We calculate the density of states near the Fermi level and density of states at the Fermi level of 9 crystals that contain nitrogen with PBE, using CP2K 2026.2, and collect the results in the table below. We first relax all structures with PBEsol and then run the calculations on them. We take the mean atomic mass directly from the formula, not from the calculations.

<table>
<tr><th>crystal</th><th>mean atomic mass (u)</th><th>DOS within 0.2 eV of the Fermi level (states/eV per atom)</th><th>DOS at the Fermi level (states/eV per atom)</th></tr>
<tr><td>HfTiN (Pmn2_1)</td><td>80.1</td><td>0.5</td><td>0.47</td></tr>
<tr><td>TiMo3N4 (P-6m2)</td><td>49.0</td><td>0.4</td><td>0.46</td></tr>
<tr><td>ZrHfN (Pmn2_1)</td><td>94.6</td><td>0.4</td><td>0.47</td></tr>
<tr><td>TiN (rock salt)</td><td>30.9</td><td>0.4</td><td>0.41</td></tr>
<tr><td>MoN (P6_3/mmc)</td><td>55.0</td><td>0.4</td><td>0.36</td></tr>
<tr><td>ZrNbCN (P4/mmm)</td><td>52.5</td><td>0.4</td><td>0.35</td></tr>
<tr><td>WMo3N4 (P-6m2)</td><td>66.0</td><td>0.4</td><td>0.34</td></tr>
<tr><td>NbMo3N4 (P-6m2)</td><td>54.6</td><td>0.3</td><td>0.32</td></tr>
<tr><td>Ti2CN (P4/mmm)</td><td>30.4</td><td>0.3</td><td>0.31</td></tr>
</table>

Crystals with a higher density of states near the Fermi level mostly have a higher density of states at the Fermi level as well.